**Minimum direct gaps for a set of crystals of space group I-42m that contain nitrogen**

For this exercise we computed the minimum direct gaps of 6 crystals of space group I-42m that contain nitrogen with HSE06@PBE, using GPAW, and collected the results in the following table. All calculations start from structures that were relaxed with PBEsol in a previous step. Keep in mind that the mean atomic mass needs no calculation at all: the formula alone determines it. The calculations cannot tell us whether each of these crystals can be made, and a few of them exist only on paper.

| crystal | mean atomic mass (u) | minimum direct gap (eV) |
|---|---|---|
| Al2GaInN4 | 37 | 3.12 |
| Al4As3N | 43 | 1.44 |
| Ga3AlN4 | 37 | 3.64 |
| Al2GaBN4 | 24 | 4.35 |
| CsKY2Cd2N4 | 63 | 2.06 |
| GaAl3N4 | 26 | 4.67 |

The minimum direct gap is largest for GaAl3N4, at 4.67 eV, and smallest for Al4As3N, at 1.44 eV. If you plot the mean atomic mass against the minimum direct gap, most points follow a falling trend, so a larger minimum direct gap usually means a lower mean atomic mass. Contrary to this tendency, CsKY2Cd2N4 has a larger minimum direct gap than Al4As3N (2.06 eV against 1.44 eV), while its mean atomic mass is higher (63 u against 43 u).